## Computed lattice parameter c, band gap and volume per atom of crystals of space group I4mm that contain oxygen

For 9 crystals of space group I4mm that contain oxygen, lattice parameter c, band gap and volume per atom were calculated with revPBE in SIESTA. The table sums up what came out. Unlike the other columns, mean atomic mass follows from the chemical formula alone.

| crystal | mean atomic mass (u) | c (Å) | band gap (eV) | volume per atom (Å³) |
|---|---|---|---|---|
| HfWO5 | 63.19 | 9.70 | 1.48 | 19.88 |
| SrZnOsO4 | 58.18 | 12.86 | 0.00 | 13.55 |
| WSnO5 | 54.65 | 9.46 | 1.52 | 19.67 |
| ZrWO5 | 50.72 | 9.77 | 1.32 | 20.16 |
| HfMoO5 | 50.63 | 9.69 | 0.89 | 19.76 |
| TaNbO5 | 50.55 | 9.62 | 1.22 | 19.37 |
| TiWO5 | 44.53 | 9.31 | 0.67 | 18.00 |
| NbMoO5 | 38.41 | 9.37 | 0.00 | 18.81 |
| VMoO5 | 32.41 | 8.96 | 0.00 | 16.93 |

In TiWO5 0.67 eV, ZrWO5 1.32 eV, HfWO5 1.48 eV, where only one element changes down a group, the band gap increases step by step. In most cases a larger volume per atom goes along with a larger band gap. ZrWO5 goes against this: its volume per atom is larger than that of WSnO5 (20.16 Å³ against 19.67 Å³), yet its band gap is smaller (1.32 eV against 1.52 eV). For WSnO5 and HfMoO5 the volume per atom is almost equal (19.67 Å³ vs. 19.76 Å³), whereas the band gap is clearly different (1.52 eV vs. 0.89 eV). Keep in mind that revPBE tends to give band gaps below the measured values.